Comparing static permittivity, shear modulus and Poisson's ratio in crystals that contain germanium

What the table holds is the static permittivity, shear modulus and Poisson's ratio of 7 crystals that contain germanium, and every value comes from a PBE+D3(BJ) calculation run in VASP 6.6.1.

```json
[
  {"crystal": "SiGeCO2", "structure": "C222_1", "static relative permittivity": 7.9, "shear modulus (GPa)": 56.3, "Poisson's ratio": 0.178},
  {"crystal": "Si3GeC2O4", "structure": "C2", "static relative permittivity": 7.2, "shear modulus (GPa)": 57.6, "Poisson's ratio": 0.188},
  {"crystal": "SiGe3C2O4", "structure": "C2", "static relative permittivity": 8.4, "shear modulus (GPa)": 53.6, "Poisson's ratio": 0.187},
  {"crystal": "ZnGeBr6", "structure": "R3", "static relative permittivity": 9.7, "shear modulus (GPa)": 8.8, "Poisson's ratio": 0.274},
  {"crystal": "Ge2CO2", "structure": "I-4m2", "static relative permittivity": 9.1, "shear modulus (GPa)": 43.9, "Poisson's ratio": 0.224},
  {"crystal": "CdGeCl6", "structure": "R3", "static relative permittivity": 6.7, "shear modulus (GPa)": 7.3, "Poisson's ratio": 0.294},
  {"crystal": "CdGeBr6", "structure": "R3", "static relative permittivity": 8.5, "shear modulus (GPa)": 7.2, "Poisson's ratio": 0.283}
]
```

Of all the crystals here, Si3GeC2O4 gives the highest shear modulus, 57.6 GPa, and CdGeBr6 the lowest shear modulus, 7.2 GPa. Broadly, crystals with a higher Poisson's ratio have a lower shear modulus, though not every pair follows this. One exception is Si3GeC2O4 against SiGeCO2: Si3GeC2O4 has the higher Poisson's ratio (0.188 against 0.178), yet its shear modulus is higher, 57.6 GPa against 56.3 GPa. Here's one grouping: 4 crystals that contain oxygen, with a mean shear modulus of 52.9 GPa, and the others, with a mean of 7.8 GPa.